Single layers and their mean nearest-neighbour distance and net spin moment per atom

Here we collect 9 single layers. For each one the table gives the mean nearest-neighbour distance and net spin moment per atom, calculated with PBEsol using GPAW.

```json
[
  {"crystal": "CoF2", "mean nearest-neighbour distance (Å)": 2.042, "net moment per atom (μB)": 1.0},
  {"crystal": "Mn2P2Te3S3", "mean nearest-neighbour distance (Å)": 2.300, "net moment per atom (μB)": 0.9},
  {"crystal": "CrCl3", "mean nearest-neighbour distance (Å)": 2.324, "net moment per atom (μB)": 0.8},
  {"crystal": "ZnFePBr", "mean nearest-neighbour distance (Å)": 2.377, "net moment per atom (μB)": 0.7},
  {"crystal": "TiCl3", "mean nearest-neighbour distance (Å)": 2.396, "net moment per atom (μB)": 0.2},
  {"crystal": "NbCrSe2S2", "mean nearest-neighbour distance (Å)": 2.407, "net moment per atom (μB)": 0.4},
  {"crystal": "TiTaS4", "mean nearest-neighbour distance (Å)": 2.440, "net moment per atom (μB)": 0.1},
  {"crystal": "VAlTe2Se2", "mean nearest-neighbour distance (Å)": 2.544, "net moment per atom (μB)": 0.1},
  {"crystal": "CrGeTe3", "mean nearest-neighbour distance (Å)": 2.582, "net moment per atom (μB)": 0.6}
]
```

CrGeTe3 comes out on top in mean nearest-neighbour distance, at 2.582 Å, while CoF2 sits at the bottom with 2.042 Å. Crystals with a larger mean nearest-neighbour distance tend to have a smaller net spin moment per atom, though not in every case.

Compare CrGeTe3 with TiCl3: CrGeTe3 has a larger mean nearest-neighbour distance (2.582 Å versus 2.396 Å), and still its net spin moment per atom of 0.6 μB is larger than the 0.2 μB of TiCl3. Compare ZnFePBr and TiCl3. Their mean nearest-neighbour distance is close (2.377 Å versus 2.396 Å), while their net spin moment per atom is not (0.7 μB versus 0.2 μB).